## Calculated maximum atomic spin moments, crystals of space group R-3m

Runs in VASP with r2SCAN gave the maximum atomic spin moments of the 11 crystals of space group R-3m listed in the table. Structures used here came from an earlier relaxation with PBEsol. Unlike the other columns, the mean atomic mass followed directly from the formula.

\begin{tabular}{lrr}
\hline
crystal & max. spin moment of an atom (μB) & mean atomic mass (u) \\
\hline
Co3Sn2 & 1.43 & 82.8 \\
CaMn4O8 & 2.44 & 29.8 \\
Mn5Al2 & 2.78 & 47.0 \\
TiOF & 0.93 & 27.6 \\
ZnNi4O5 & 1.69 & 38.0 \\
Mn2SeS & 4.26 & 55.2 \\
MnAuS2 & 2.17 & 79.0 \\
FeRu & 2.64 & 78.5 \\
LiGa4Fe6 & 2.41 & 56.4 \\
Li4Fe3CoO8 & 4.09 & 23.9 \\
DyZnPO & 4.74 & 68.7 \\
\hline
\end{tabular}

DyZnPO came out with the largest maximum atomic spin moment (4.74 μB), while TiOF had the smallest maximum atomic spin moment (0.93 μB). Across these crystals, the maximum atomic spin moment showed no clear dependence on the mean atomic mass.